For 10 crystals that contain rhodium, we report the mean nearest-neighbour distance and density as obtained from calculations with PET-OMat-S, run in UPET. No calculation is needed for the mean atomic mass, which is obtained from the composition given by the formula.

| crystal | mean nearest-neighbour distance (Å) | mean atomic mass (u) | density (g/cm³) |
|---|---|---|---|
| GdIn5Rh (P4/mmm) | 2.9188 | 119.2 | 8.36 |
| PdRh (WC type) | 2.7399 | 104.7 | 11.82 |
| Rh3Ru7 (P3m1) | 2.6417 | 101.6 | 12.18 |
| MnGaRh2 (Heusler) | 2.6186 | 82.6 | 9.93 |
| Al5Rh4Ir (P4/m) | 2.5957 | 73.9 | 9.06 |
| ScRh3B (Pm-3m) | 2.2292 | 72.9 | 8.67 |
| Al4CuRh5 (P4/mmm) | 2.5621 | 68.6 | 8.48 |
| Mn2CoRh (Heusler) | 2.5562 | 67.9 | 8.77 |
| PtRhO4 (Cmmm) | 1.9867 | 60.3 | 9.14 |
| Al4CoNi2Rh (Pmmm) | 2.5030 | 48.4 | 6.50 |

A larger mean nearest-neighbour distance mostly goes together with a higher mean atomic mass in this set, with some exceptions. Set against ScRh3B, Mn2CoRh breaks the pattern: with 2.5562 Å its mean nearest-neighbour distance is larger than the 2.2292 Å of ScRh3B, but with 67.9 u its mean atomic mass is lower than the 72.9 u of ScRh3B. Among the crystals listed, the largest mean nearest-neighbour distance belongs to GdIn5Rh (2.9188 Å) and the smallest mean nearest-neighbour distance to PtRhO4 (1.9867 Å).